We calculated the heat capacities at 300 K of 11 crystals of space group C2/m. The method was PBEsol, and the program was VASP. Note one point about the mean atomic mass. It is taken from the formula, not calculated.

| crystal | mean atomic mass (u) | isobaric heat capacity at 300 K (J/(K·mol of atoms)) |
|---|---|---|
| ScAlN2 | 24.99 | 17.6 |
| Al2Cu3RhO6 | 36.96 | 18.1 |
| Na2LiCo3O6 | 27.14 | 18.9 |
| AlGa2Cu3O6 | 37.76 | 19.0 |
| AlIn2Cu3O6 | 45.27 | 19.6 |
| Ba3SrLi4P4 | 54.27 | 23.0 |
| NaLi2Y3S6 | 41.33 | 23.8 |
| WAs2 | 111.23 | 23.9 |
| Na2LiY3S6 | 42.67 | 23.9 |
| BaMg2SbAs | 76.52 | 24.1 |
| SrCaMg4Sb4 | 71.20 | 24.1 |

- Split the table in two. The 4 crystals that contain aluminium have a mean heat capacity at 300 K of 18.6 J/(K·mol of atoms). The remaining ones average 23.1 J/(K·mol of atoms).
- In most cases, a crystal with a higher mean atomic mass also has a higher heat capacity at 300 K. This is a tendency, not a law.
- Compare AlIn2Cu3O6 and NaLi2Y3S6: mean atomic mass 45.27 u and 41.33 u, heat capacity at 300 K 19.6 J/(K·mol of atoms) and 23.8 J/(K·mol of atoms). Here the crystal with the higher mean atomic mass has the lower heat capacity at 300 K, against the trend.